# Volume per atom, bulk modulus and elastic constant C13 of crystals of space group I4/mmm, computed values

All volume per atom, bulk modulus and elastic constant C13 values for the 14 crystals of space group I4/mmm below were calculated in MACE at the MACE-MPA-0 level.

```
crystal    volume per atom (Å³)  bulk modulus (GPa)  C13 (GPa)
Ni2PdSi6                 14.450              148.23      129.3
Ti3Ru2                   14.854              192.37      109.2
Fe2Ni3                   11.335              185.15      146.7
La2PO2                   20.160               95.00       63.6
TaAs2                    16.985              154.96       87.0
Hf2TaC3                  12.015              319.07      146.0
Y2AgO4                   13.679              145.90       49.6
V7Ru                     13.457              215.13      150.2
NbP2                     14.291              222.79      125.2
Sr8Sb4H2O                29.048               37.97       16.1
Ni5Pd3                   12.725              185.51      156.6
AlCu5Hg2                 14.657              103.09       95.2
HoOs2Sn2                 21.620              139.20      133.5
Pd8Mo                    15.359              173.10      147.9
```

- There is a general tendency for the bulk modulus to be lower in crystals whose volume per atom is larger.
- Ti3Ru2 and Y2AgO4 go against this: Ti3Ru2 has the larger volume per atom of the two (14.854 Å³ against 13.679 Å³), yet its bulk modulus is higher (192.37 GPa against 145.90 GPa).
- Among the 3 crystals that contain oxygen, the volume per atom averages 20.962 Å³, whereas the others give a mean of 14.704 Å³.
- Of all the crystals in the table, Sr8Sb4H2O shows the largest volume per atom (29.048 Å³) and Fe2Ni3 the smallest (11.335 Å³).